Calculated mean nearest-neighbour distance and density of crystals of three elements

The following table contains calculated mean nearest-neighbour distance and density for 11 crystals of three elements. The calculations were done with revPBE in SIESTA. I derived the mean atomic mass from the chemical formula, not from the calculations.

| crystal | mean nearest-neighbour distance (Å) | density (g/cm³) | mean atomic mass (u) |
|---|---|---|---|
| Ni5CuBi2 (Amm2) | 2.573 | 10.5 | 96.9 |
| Ta3Nb2C5 (R3m) | 2.120 | 9.6 | 78.9 |
| TaNb2N3 (C2/m) | 2.194 | 10.3 | 68.1 |
| Al5CuAg4 (P-6m2) | 2.770 | 6.3 | 63.0 |
| HfCo3B2 (P6/mmm) | 2.201 | 10.0 | 62.8 |
| Ga6AsP5 (P3m1) | 2.425 | 4.1 | 54.0 |
| GaB2As3 (Imm2) | 2.177 | 5.0 | 52.7 |
| ZnCuO2 (R3m) | 1.985 | 5.4 | 40.2 |
| Sc3InN4 (R-3m) | 2.282 | 5.2 | 38.2 |
| VGaC2 (P6_3mc) | 1.931 | 4.8 | 36.2 |
| Zr3SiO8 (R-3m) | 2.072 | 5.6 | 35.8 |

There is a general tendency for the mean atomic mass to be higher when the density is higher. The tendency does not hold for Zr3SiO8 and Ga6AsP5. The density of Zr3SiO8 is higher (5.6 g/cm³, against 4.1 g/cm³ for Ga6AsP5). Its mean atomic mass is lower (35.8 u, against 54.0 u). Density is the mean atomic mass divided by the volume per atom. The volume per atom is 22.12 Å³ for Ga6AsP5 and 10.67 Å³ for Zr3SiO8, so Ga6AsP5 ends up less dense even though its atoms are heavier. Ni5CuBi2 has the highest density in the table, at 10.5 g/cm³, while the lowest density, 4.1 g/cm³, belongs to Ga6AsP5.